Calculated minimum direct gaps of 11 crystals of space group R3m. Method r2SCAN+D4, program VASP. Geometries come from a relaxation with r2SCAN. Mean atomic mass: from the formula, not from the calculations.

```
crystal    minimum direct gap (eV)  mean atomic mass (u)
GaIn3P4                      0.897                  67.3
Al2SbAs                      0.888                  62.7
MgZnSe2                      2.239                  61.9
Al7Sb3As4                    0.961                  61.0
B2SbAs                       1.556                  54.6
MgCdS2                       2.419                  50.2
InGaZnO4                     1.721                  44.8
MgZnS2                       3.014                  38.5
Al3Ga2P5                     2.419                  37.5
KBrO3                        4.062                  33.4
MgZnO2                       1.986                  30.4
```

Mostly, a crystal with a higher mean atomic mass has a smaller minimum direct gap. For MgZnS2 the mean atomic mass is higher than for MgZnO2 (38.5 u, 30.4 u), but the minimum direct gap is larger (3.014 eV, 1.986 eV). The tendency also fails for MgZnSe2 and B2SbAs: with a higher mean atomic mass than B2SbAs (61.9 u against 54.6 u), MgZnSe2 still has a larger minimum direct gap (2.239 eV against 1.556 eV).